Work function and density of states near the Fermi level of films that contain molybdenum

In this exercise we look at 7 films that contain molybdenum. Their work function and density of states near the Fermi level were calculated with BEEF-vdW, using VASP 6.6.1, and are listed in the table. The crystal structures were relaxed beforehand with r2SCAN, a different method from the one used for these values.

| crystal | crystal structure | film | work function (eV) | DOS within 0.2 eV of the Fermi level (states/eV per atom) |
|---|---|---|---|---|
| HfNb2MoC4(010) | C2/m | 6.3 Å | 4.1 | 0.44 |
| Ta5W4Mo(101) | P4/mmm | 12.6 Å | 4.2 | 0.74 |
| TiMoC2(10-10) | R-3m | 5.3 Å | 4.4 | 0.57 |
| TaMoO4(100) | Cmmm | 6.9 Å | 4.5 | 0.68 |
| TiNb2Mo3(110) | P4/mmm | 9.0 Å | 4.6 | 1.08 |
| TiTa4Mo5(110) | P4/mmm | 9.0 Å | 4.8 | 0.95 |
| Ni4Mo(101) | I4/m | 8.9 Å | 4.9 | 1.06 |

Of all the crystals listed, TiNb2Mo3(110) has the highest density of states near the Fermi level (1.08 states/eV per atom) and HfNb2MoC4(010) the lowest (0.44 states/eV per atom). A higher density of states near the Fermi level mostly goes with a larger work function in this table. Against this tendency, Ta5W4Mo(101) has a higher density of states near the Fermi level than TiMoC2(10-10) (0.74 states/eV per atom against 0.57 states/eV per atom) and still a smaller work function (4.2 eV against 4.4 eV).